Results for crystals of the CdI2 type: band gaps

Calculated band gaps for 9 crystals of the CdI2 type are given in the table. The calculations used SCAN as implemented in GPAW 26.7.0. The geometries used here come from an earlier relaxation with r2SCAN+D3(BJ). For clarity, the mean atomic mass is derived from the formula and is not a calculated result.

```
crystal  mean atomic mass (u)  band gap (eV)
ZrTe2                     115           0.00
ZrSe2                      83           0.62
TaS2                       82           0.00
TaO2                       71           0.00
HfO2                       70           4.93
SnO2                       50           2.58
TiS2                       37           0.16
GeO2                       35           3.87
SiO2                       20           7.26
```

As a rule, though not without exceptions, a higher mean atomic mass goes together with a smaller band gap in this table. This does not hold for ZrSe2 and TaO2. Although the mean atomic mass of ZrSe2 is higher (83 u compared with 71 u), its band gap is larger (0.62 eV compared with 0.00 eV).

Of the crystals listed, 5 contain oxygen. Their mean band gap is 3.73 eV, while the others have a mean of 0.20 eV. The band gap falls at every step of the series SiO2 7.26 eV, GeO2 3.87 eV, SnO2 2.58 eV, in which one element descends its group. TaO2 and HfO2 have nearly the same mean atomic mass (71 u and 70 u), but clearly different band gaps (0.00 eV and 4.93 eV).